**Table of minimum direct gap and effective electron mass for crystals that contain zirconium**

The table lists the minimum direct gap and effective electron mass of 10 crystals that contain zirconium, calculated with r2SCAN in VASP 6.6.1. Crystal structures come from a prior relaxation with PBE+D3(BJ). Unlike the other columns, the mean atomic mass follows directly from the formula.

```
crystal,structure,minimum direct gap (eV),mean atomic mass (u),electron mass (mₑ)
Zr4Se3S5,P3m1,0.93,64,0.5
Zr4HfSe5S5,P3m1,0.99,73,0.6
ZrPtS4,P2/m,1.04,69,0.4
Zr2Hf2Se5S3,P3m1,1.23,86,0.5
Zr2SeS3,P3m1,1.33,60,0.7
ZrAsBr,P3m1,1.86,82,0.9
ZrTiN2Cl2,P2/m,1.89,40,1.2
Zr2BrN2Cl,R3m,2.41,54,0.8
ZrNCl,R-3m,2.46,47,0.8
ZrTe2O8,P-3m1,3.20,43,0.6
```

- Crystals with a larger minimum direct gap mostly have a lower mean atomic mass.
- Zr2Hf2Se5S3 runs against this: its minimum direct gap is larger than that of Zr4Se3S5 (1.23 eV against 0.93 eV), but its mean atomic mass is higher (86 u against 64 u).
- The minimum direct gap averages 1.10 eV over the 5 crystals that contain sulfur and 2.36 eV over all others.
- For ZrAsBr and ZrTiN2Cl2, the minimum direct gap is close (1.86 eV, 1.89 eV), while the mean atomic mass is not (82 u, 40 u).
- ZrTe2O8 has the largest minimum direct gap in the table (3.20 eV), and Zr4Se3S5 has the smallest (0.93 eV).